Densities of crystals of two elements

Given below are densities of 10 crystals of two elements, as calculated with PBE using VASP. The mean atomic mass column is fixed by composition and is not a result of the calculations.

| crystal | structure | mean atomic mass (u) | density (g/cm³) |
|---|---|---|---|
| KBr | Pmmn | 60 | 2.60 |
| BeH2 | P4_1 | 4 | 0.68 |
| As2Se | P-4m2 | 76 | 5.48 |
| NbAs4 | P1 | 79 | 6.02 |
| Al4Ag | Im-3m | 43 | 3.40 |
| NaAg | WC type | 65 | 5.06 |
| K3H | P6_3/mmc | 30 | 1.01 |
| NaIr | Cmmm | 108 | 10.86 |
| AgAs2 | P6/mmm | 86 | 7.32 |
| Al2Pt | R-3m | 83 | 7.88 |

The highest density is found for NaIr (10.86 g/cm³), the lowest for BeH2 (0.68 g/cm³). Where the mean atomic mass is higher, the density is usually higher as well. The trend is not followed by KBr and Al4Ag. The mean atomic mass of KBr is higher (60 u, against 43 u for Al4Ag), while the density of KBr, at 2.60 g/cm³, is lower than the 3.40 g/cm³ of Al4Ag. Volume per atom: 37.97 Å³ for KBr, 21.07 Å³ for Al4Ag. This accounts for the lower density of KBr, even though its atoms are heavier, because density is mean atomic mass divided by volume per atom.